This section looks at 11 crystals of 5 elements. For each of them, the estimated Vickers hardness and volume per atom were calculated with PBEsol, using the unnamed plane-wave code.

```json
[
  {"crystal": "AlGa2In3Sb4P2", "structure": "C2", "estimated Vickers hardness (GPa)": 4.22, "volume per atom (Å³)": 28.393},
  {"crystal": "Al3In3Sb2As3P", "structure": "P31m", "estimated Vickers hardness (GPa)": 4.39, "volume per atom (Å³)": 26.909},
  {"crystal": "Al3Ga2InSb4P2", "structure": "C2", "estimated Vickers hardness (GPa)": 4.84, "volume per atom (Å³)": 26.572},
  {"crystal": "Al2GaInSbAs3", "structure": "Cm", "estimated Vickers hardness (GPa)": 4.97, "volume per atom (Å³)": 25.572},
  {"crystal": "Al5InSbAs4P", "structure": "Cm", "estimated Vickers hardness (GPa)": 5.28, "volume per atom (Å³)": 24.124},
  {"crystal": "AlGaIn2AsP3", "structure": "Cm", "estimated Vickers hardness (GPa)": 5.73, "volume per atom (Å³)": 23.315},
  {"crystal": "Al3Ga2InAs2P4", "structure": "Cm", "estimated Vickers hardness (GPa)": 6.40, "volume per atom (Å³)": 21.907},
  {"crystal": "AlGa5As3P2N", "structure": "Pm", "estimated Vickers hardness (GPa)": 6.90, "volume per atom (Å³)": 19.693},
  {"crystal": "Al2B4Sb2As3P", "structure": "Cm", "estimated Vickers hardness (GPa)": 10.46, "volume per atom (Å³)": 17.677},
  {"crystal": "AlB2SbAsP", "structure": "Cm", "estimated Vickers hardness (GPa)": 10.62, "volume per atom (Å³)": 17.297},
  {"crystal": "Al2B4Sb2AsP3", "structure": "Cm", "estimated Vickers hardness (GPa)": 11.06, "volume per atom (Å³)": 16.945}
]
```

The crystal that comes first when sorted by volume per atom comes last when sorted by estimated Vickers hardness, and this reversal holds for the whole table without exception. The estimated Vickers hardness ranges from 4.22 GPa for AlGa2In3Sb4P2 up to 11.06 GPa for Al2B4Sb2AsP3.